Calculated band gaps across crystals of space group Imm2

The table below collects the calculated band gaps of 6 crystals of space group Imm2, obtained with RPBE in SIESTA 5.4.2. Structural relaxation preceded these calculations and was done with PBEsol. As for the mean atomic mass, it follows from the formula and involves no calculation.

```
crystal,mean atomic mass (u),band gap (eV)
SiGe9,68.2,0.451
BaCaHf2O6,63.0,4.206
Ni8SiGe3,59.6,0.000
NbIr2RuO8,58.9,0.000
BaCaZr2O6,45.6,3.753
BaCaTi2O6,36.9,2.328
```

In the series BaCaTi2O6 2.328 eV, BaCaZr2O6 3.753 eV, BaCaHf2O6 4.206 eV, the band gap increases steadily from one member to the next. Across these crystals, the mean atomic mass does not follow the band gap in any evident way. Among the 3 crystals that contain calcium, the mean band gap is 3.429 eV, compared with 0.150 eV for the remaining ones.

Band gaps from RPBE usually come out smaller than measured values. These calculations leave open whether all of the crystals can be made. Some of them exist only on paper.